In this section we compare 13 crystals of two elements. With LDA+SOC in the unnamed plane-wave code, we calculate their density, Fermi velocity and volume per atom, which the table lists.

| crystal | structure | density (g/cm³) | mean Fermi velocity (×10⁵ m/s) | volume per atom (Å³) |
|---|---|---|---|---|
| RuSi2 | fluorite | 5.954 | 5.071 | 14.6 |
| ScSe | rock salt | 5.405 | 6.811 | 19.0 |
| NbC | zinc blende | 6.408 | 5.375 | 13.6 |
| In2Pt | antifluorite | 11.240 | 11.027 | 20.9 |
| TaPd | R-3m | 15.293 | 5.174 | 15.6 |
| ScTe | rock salt | 6.047 | 5.827 | 23.7 |
| CoSi2 | fluorite | 5.213 | 7.732 | 12.2 |
| ThAl2 | P6/mmm | 7.103 | 4.037 | 22.3 |
| PtPb2 | fluorite | 13.900 | 7.536 | 24.3 |
| TaPd | CsCl type | 15.014 | 4.017 | 15.9 |
| TiSi2 | fluorite | 3.492 | 3.176 | 16.5 |
| ScS | rock salt | 3.859 | 7.663 | 16.6 |
| TaPd | P4/nmm | 15.167 | 4.363 | 15.7 |

In2Pt has the highest Fermi velocity in the table (11.027 ×10⁵ m/s), and TiSi2 has the lowest Fermi velocity (3.176 ×10⁵ m/s). The density does not follow the Fermi velocity in any clear way here. Averaged over the 3 crystals that contain tantalum, the Fermi velocity is 4.518 ×10⁵ m/s. For the remaining crystals, the mean is 6.425 ×10⁵ m/s. We see a steady fall of the Fermi velocity along ScS 7.663 ×10⁵ m/s, ScSe 6.811 ×10⁵ m/s, ScTe 5.827 ×10⁵ m/s, where each step swaps one element for the next heavier member of its group. With a Fermi velocity of 7.536 ×10⁵ m/s for PtPb2 and 7.663 ×10⁵ m/s for ScS, the two crystals are almost equal in this respect, yet the density is 13.900 g/cm³ for PtPb2 and 3.859 g/cm³ for ScS.